## Crystals that contain silicon, effective electron mass and band gap

Calculated effective electron mass and band gap for 12 crystals that contain silicon (LDA, GPAW). The crystal structures used here come from relaxations done with HSE06. The mean atomic mass needs no calculation beyond the formula.

```
crystal,mean atomic mass (u),electron mass (mₑ),band gap (eV)
Cu2HgSiS4 (I-42m),61,0.12,0.431
NbCoSi (half-Heusler),60,0.20,0.832
Nb2Co2SiGe (P-4m2),67,0.22,0.908
SiC (zinc blende),20,0.29,1.339
Zn4SiGeO8 (I-4),35,0.29,2.280
SrAu2SiS4 (I222),80,0.32,1.210
SiC (P6_3mc),20,0.36,2.181
GaSiO3 (P-31m),29,0.40,3.794
CaAu2SiS4 (I222),74,0.40,1.514
Au2SiPbS4 (I222),95,0.54,1.540
Li8SiSnO8 (Amm2),18,0.67,3.387
SiC2N4 (Pn-3m),15,1.17,4.225
```

The largest effective electron mass in the table is that of SiC2N4 (1.17 mₑ), the smallest that of Cu2HgSiS4 (0.12 mₑ). The band gap broadly follows the effective electron mass: a larger effective electron mass usually comes with a larger band gap. Compare CaAu2SiS4 with Zn4SiGeO8: CaAu2SiS4 has the larger effective electron mass (0.40 mₑ against 0.29 mₑ) but the smaller band gap (1.514 eV against 2.280 eV). Taking only the 3 crystals that contain carbon gives a mean effective electron mass of 0.61 mₑ. All other entries give 0.35 mₑ.